This table gives the volume per atom, density and formation energy of 13 crystals that contain arsenic. The figures were calculated, using PBE within VASP 6.6.1. Bear in mind that the mean atomic mass is a property of the formula alone and not an output of the calculations.

```
crystal            volume per atom (Å³)  mean atomic mass (u)  density (g/cm³)  formation energy (eV/atom)
Sc2TaAsN4 (P-6m2)                11.362                    50              7.3                     -0.9746
Al6GaAs6P (R3m)                  23.163                    51              3.6                     -0.4812
In2CuAsS2 (I-4m2)                24.339                    72              4.9                     -0.3713
AlIn3As2P2 (R3m)                 26.429                    73              4.6                     -0.2956
EuZn2AsP (P3m1)                  20.917                    78              6.2                     -0.7058
In3AsP2 (C222_1)                 27.448                    80              4.9                     -0.2326
Ga5Sb2As3 (C2)                   26.126                    82              5.2                     -0.2588
Sn3As4 (Fd-3m)                   28.077                    94              5.5                      0.1277
TaNbAsP (P3m1)                   16.792                    95              9.4                     -0.7975
Ta3NbAs6P2 (Cm)                  17.831                    96              8.9                     -0.5207
AlIn4Sb4As (R3m)                 33.791                   105              5.2                     -0.1367
CsPb4As3 (P4/mmm)                36.646                   148              6.7                     -0.1076
Bi7As3 (Cm)                      32.764                   169              8.6                      0.0447
```

Of the crystals listed, Sn3As4 has the highest formation energy (0.1277 eV/atom) and Sc2TaAsN4 the lowest (-0.9746 eV/atom). As a general trend, a crystal with a higher formation energy tends to have a larger volume per atom too. One case running against this is Sn3As4, whose formation energy (0.1277 eV/atom) exceeds that of AlIn4Sb4As (-0.1367 eV/atom) while its volume per atom (28.077 Å³) is smaller than that of AlIn4Sb4As (33.791 Å³). If we separate out the 3 crystals that contain tantalum, their mean formation energy comes to -0.7643 eV/atom, compared with -0.2417 eV/atom for the rest.